**Table of elastic constant C13 and transverse speed of sound for crystals of space group P3m1**

We list 10 crystals of space group P3m1 in the table below. Each row shows the elastic constant C13 and transverse speed of sound of one crystal. These values were computed with MACE-MPA-0 in MACE.

| crystal | C13 (GPa) | transverse speed of sound (km/s) |
|---|---|---|
| TaNb5N6 | 185.29 | 2.335 |
| ZrHfTiN3 | 180.51 | 3.910 |
| Hf2Mo2CN3 | 169.85 | 3.176 |
| B2PN | 120.46 | 5.480 |
| InCoCu | 75.19 | 1.694 |
| AlIn2P3 | 45.59 | 2.903 |
| ZnHgS2 | 37.29 | 1.887 |
| Zn2Cd2SeS3 | 34.78 | 2.088 |
| AlGa2Sb2As | 28.43 | 2.334 |
| ZnCoTe2 | 24.23 | 1.572 |

Where the elastic constant C13 is higher, the transverse speed of sound is usually higher too. TaNb5N6 and B2PN go against this tendency. The elastic constant C13 of TaNb5N6 is higher, at 185.29 GPa against 120.46 GPa. Yet its transverse speed of sound is lower, at 2.335 km/s against 5.480 km/s. Consider the 4 crystals that contain nitrogen. Their elastic constant C13 has a mean of 164.03 GPa. The other crystals have a mean elastic constant C13 of 40.92 GPa. The highest elastic constant C13 belongs to TaNb5N6. The lowest elastic constant C13 belongs to ZnCoTe2.